# Crystals that contain caesium: band gaps

GPAW 26.7.0 calculations at the HSE06@PBE level gave the band gaps of the 11 crystals that contain caesium listed here. The structures were relaxed beforehand with r2SCAN. Mean atomic masses are taken from the formula and were not calculated.

```
crystal	structure	mean atomic mass (u)	band gap (eV)
CsBaI3	Pnma	130.19	4.713
CsSnI3	cubic perovskite	126.46	0.828
Cs3AuGe4	Pmmn	110.78	1.309
Cs4CaPb3Br12	Im-3m	107.61	3.030
Cs4Cd3PbBr12	Im-3m	101.75	2.661
Cs2AgAuBr5Cl	Fmm2	100.56	1.307
CsGeIBr2	Amm2	98.45	1.307
Cs3ZnBr5	I4/mcm	95.96	4.916
CsSrBr3	Pnma	92.05	5.482
Cs2ClF	R-3m	80.07	6.343
CsRbSr2Cl6	Amm2	60.63	6.621
```

The band gap is largest for CsRbSr2Cl6 (6.621 eV) and smallest for CsSnI3 (0.828 eV). Where the band gap is larger, the mean atomic mass is mostly lower. CsBaI3 runs against this: its band gap is larger than that of Cs2AgAuBr5Cl (4.713 eV against 1.307 eV), but its mean atomic mass is higher (130.19 u against 100.56 u).